Fluorine vacancies and their maximum atomic spin moment and gap between filled and empty levels

Below are maximum atomic spin moment and gap between filled and empty levels of 9 fluorine vacancies, calculated with HSE06@PBE using GPAW 26.7.0. Before these calculations, all structures had been relaxed with PBEsol.

```
crystal    crystal structure                                                                 defect  max. spin moment of an atom (μB)  gap between filled and empty levels (eV)
CsAs4F13                 I-4                              F vacancy (site 2 of 4), cell of 35 atoms                             0.342                                      2.70
Cs2HfF6                P-3m1                                            F vacancy, cell of 26 atoms                             0.210                                      1.72
NaBF4                   Cmcm                              F vacancy (site 2 of 2), cell of 35 atoms                             0.136                                      3.23
RbBF4                   Cmcm                              F vacancy (site 2 of 2), cell of 35 atoms                             0.128                                      2.80
LuYF6                   P2/m                F vacancy (next to 3 F, 2 Lu and 1 Y), cell of 31 atoms                             0.100                                      1.56
KBe2BO3F2                R32                                            F vacancy, cell of 35 atoms                             0.067                                      1.39
LaOF                  P4/nmm                                            F vacancy, cell of 23 atoms                             0.046                                      1.35
LiF                   I4/mmm   F vacancy, −1.6% biaxial strain in the (001) plane, cell of 31 atoms                             0.028                                      2.54
Cs2ClF                  R-3m  F vacancy, −1.2% biaxial strain in the (0001) plane, cell of 27 atoms                             0.011                                      0.56
```

Of all entries, the F vacancy in CsAs4F13 has the largest maximum atomic spin moment (0.342 μB) and the F vacancy in Cs2ClF the smallest (0.011 μB). On the whole, maximum atomic spin moment follows gap between filled and empty levels: where the gap between filled and empty levels is larger, the maximum atomic spin moment tends to be larger. The trend does not hold for the F vacancy in NaBF4 and the F vacancy in CsAs4F13. Although the gap between filled and empty levels of the F vacancy in NaBF4 is larger (3.23 eV versus 2.70 eV), its maximum atomic spin moment is smaller (0.136 μB versus 0.342 μB). Likewise, the F vacancy in RbBF4 has a larger gap between filled and empty levels than the F vacancy in Cs2HfF6, 2.80 eV compared with 1.72 eV, while its maximum atomic spin moment is smaller, with 0.128 μB for the F vacancy in RbBF4 and 0.210 μB for the F vacancy in Cs2HfF6. The 3 crystals that contain caesium have a mean maximum atomic spin moment of 0.188 μB, the others one of 0.084 μB.